Here are 12 crystals that contain oxygen with their band gaps. The values come from G0W0@r2SCAN calculations run in VASP 6.6.1. Structural relaxation was done separately, with r2SCAN, before any of these values were calculated. The mean atomic mass doesn't come out of the calculations at all. It is fixed by the formula.

```
crystal,structure,band gap (eV),mean atomic mass (u)
BaTiAl2O6,P4/mmm,1.175,33.52
SnO2,P4_2/nmc,2.608,50.24
HfPbO3,cubic perovskite,3.007,86.74
Hf3TiO8,Cmmm,3.173,59.28
Ca2CdO3,P-3m1,4.150,40.09
BaSr5O6,P-62m,4.432,55.95
SrO,NiAs type,4.607,51.81
GaPbBO4,Pnma,4.647,50.25
Ba2TiSnO6,Fm-3m,4.761,53.72
Ba2ZrHfO6,P4/mmm,4.963,64.04
Ba2ZrGeO6,Fm-3m,5.778,53.45
Ca2TaAlO6,Fm-3m,5.779,38.41
```

The largest band gap here belongs to Ca2TaAlO6, at 5.779 eV. The smallest band gap belongs to BaTiAl2O6, at 1.175 eV. In this set, knowing the band gap doesn't tell you much about the mean atomic mass.